7 crystals of space group Pm were calculated with r2SCAN+rVV10 in VASP 6.6.1. The table gives their effective electron mass, band gap and effective hole mass. The calculations used structures previously relaxed with PBE+D3(BJ). The mean atomic mass is not a calculated result. It follows from the formula.

```
crystal,electron mass (mₑ),mean atomic mass (u),band gap (eV),hole mass (mₑ)
W3MoTe2Se4S2,0.5,107,0.73,0.883
ZrHf3Se2S6,0.5,81,0.86,0.593
GeSnSe2S2,0.4,69,0.49,0.555
Sb8Se5S7,0.4,80,1.07,0.674
Sb8Te3Se2S7,0.3,87,0.69,0.735
Sb8Te5S7,0.3,92,0.53,0.439
Bi3Sb4AsTe6Se6,0.2,121,0.31,0.374
```

- Of all entries, W3MoTe2Se4S2 reaches the largest effective hole mass (0.883 mₑ), while Bi3Sb4AsTe6Se6 has the smallest (0.374 mₑ).
- Where the effective hole mass is larger, the band gap is usually larger too.
- The trend breaks for W3MoTe2Se4S2 and Sb8Se5S7. Although the effective hole mass of W3MoTe2Se4S2 is larger, at 0.883 mₑ against 0.674 mₑ, its band gap of 0.73 eV is smaller than the 1.07 eV of Sb8Se5S7.